### Crystals of three elements: calculated minimum optical phonon frequency, mean nearest-neighbour distance and density

The table below collects the calculated minimum optical phonon frequency, mean nearest-neighbour distance and density of 10 crystals of three elements, obtained with PBE in the unnamed plane-wave code. The mean atomic mass in the table is not a result of the calculations but follows from the formula.

```
crystal,min. optical phonon at Γ (cm⁻¹),mean nearest-neighbour distance (Å),density (g/cm³),mean atomic mass (u)
LuYO3 (R-3c),-189,2.17,7.248,62.4
MgZn3Se4 (R-3m),-82,2.69,5.637,67.0
TiSe2O6 (P2_1/c),26,1.75,3.681,33.5
Ag2SnF6 (P-31m),28,2.12,5.061,49.8
Cd3TeS2 (P3m1),29,2.61,5.014,88.2
Li2AuP (P6_3/mmc),31,2.53,6.457,60.5
CdHgS2 (R3m),32,2.58,5.920,94.3
Ga3As2P (Imm2),77,2.42,4.754,65.0
Ni2SiGe (P2_1/m),119,2.32,6.974,54.5
AuB3O6 (C2),127,1.45,4.341,32.5
```

At the top of the range in minimum optical phonon frequency stands AuB3O6 with 127 cm⁻¹, while LuYO3, with −189 cm⁻¹, sits at the bottom. Here the minimum optical phonon frequency and the density appear to vary independently of each other.

Where the table lists a negative phonon frequency, the frequency is in fact imaginary, which shows that the structure cannot be stable in this form.